This table holds calculated values for 14 films with (0001) faces that contain tin. It gives their mean nearest-neighbour distance and work function. PBEsol in the unnamed plane-wave code was used.

```
crystal	crystal structure	film	mean nearest-neighbour distance (Å)	work function (eV)
GaFe6Sn(0001)	–	8 Å, Ga at the surface	2.4782	4.8
Mn3Fe3Sn2(0001)	–	8 Å, Fe at the surface	2.4881	4.7
Fe6SiSn(0001)	–	8 Å, Si at the surface	2.4621	4.7
Fe6GeSn(0001)	–	8 Å, Ge at the surface	2.4818	4.7
Fe3Sn(0001)	P6_3/mmc	4.3 Å	2.4531	4.6
Mn3Sn(0001)	P6_3/mmc	4.2 Å	2.5200	4.5
Cu3Sn2Pb3(0001)	–	11 Å, Cu at the surface	2.6833	4.5
Mg3Ag3Sn2(0001)	–	10 Å, Ag at the surface	2.8732	4.5
Mg3Zn3Sn2(0001)	–	10 Å, Zn at the surface	2.8672	4.3
AlCu2Sn2(0001)	–	13 Å, Al at the surface	2.5942	4.2
InAuSn(0001)	R-3m	15.3 Å	2.8385	4.2
InCu2Sn2(0001)	–	13 Å, In at the surface	2.6134	4.0
Hf5Sn6Pb4(0001)	–	13 Å, Pb at the surface	2.9426	4.0
Mg3Cd3Sn2(0001)	–	10 Å, Cd at the surface	3.1052	4.0
```

The mean nearest-neighbour distance is largest for Mg3Cd3Sn2(0001) (3.1052 Å) and smallest for Fe3Sn(0001) (2.4531 Å). The work function and the mean nearest-neighbour distance tend to move in opposite directions. A larger work function mostly goes with a smaller mean nearest-neighbour distance. The tendency does not hold for Mg3Ag3Sn2(0001) and InCu2Sn2(0001). The work function of Mg3Ag3Sn2(0001) is larger (4.5 eV, against 4.0 eV for InCu2Sn2(0001)). Its mean nearest-neighbour distance is larger (2.8732 Å, against 2.6134 Å). The trend likewise fails for GaFe6Sn(0001) and Fe3Sn(0001). With 4.8 eV, GaFe6Sn(0001) has a larger work function than Fe3Sn(0001) at 4.6 eV. But GaFe6Sn(0001) has a larger mean nearest-neighbour distance: 2.4782 Å against 2.4531 Å.